**Crystals of space group R-3: density and formation energy**

Values of density and formation energy are given for 11 crystals of space group R-3. All were calculated with SevenNet-0+D3(BJ) in SevenNet 0.13.0.

<table>
<tr><th>crystal</th><th>density (g/cm³)</th><th>formation energy (eV/atom)</th></tr>
<tr><td>KNbO3</td><td>3.88</td><td>-2.4867</td></tr>
<tr><td>NaNbO3</td><td>4.19</td><td>-2.4751</td></tr>
<tr><td>LiNbO3</td><td>4.38</td><td>-2.5113</td></tr>
<tr><td>KSbO3</td><td>4.46</td><td>-1.7707</td></tr>
<tr><td>SbI3</td><td>5.14</td><td>-0.7031</td></tr>
<tr><td>AlGaO3</td><td>5.19</td><td>-2.5365</td></tr>
<tr><td>La2YAlO6</td><td>6.20</td><td>-3.4528</td></tr>
<tr><td>LiBiO3</td><td>7.02</td><td>-1.3130</td></tr>
<tr><td>La2LuAlO6</td><td>7.55</td><td>-3.5311</td></tr>
<tr><td>Lu4Ti3O12</td><td>8.27</td><td>-3.4741</td></tr>
<tr><td>InBiO3</td><td>8.50</td><td>-1.4830</td></tr>
</table>

Sorting the entries by density does not bring the formation energy into any clear order. Although SbI3 and AlGaO3 are close in density, at 5.14 g/cm³ and 5.19 g/cm³, they differ clearly in formation energy, at -0.7031 eV/atom and -2.5365 eV/atom.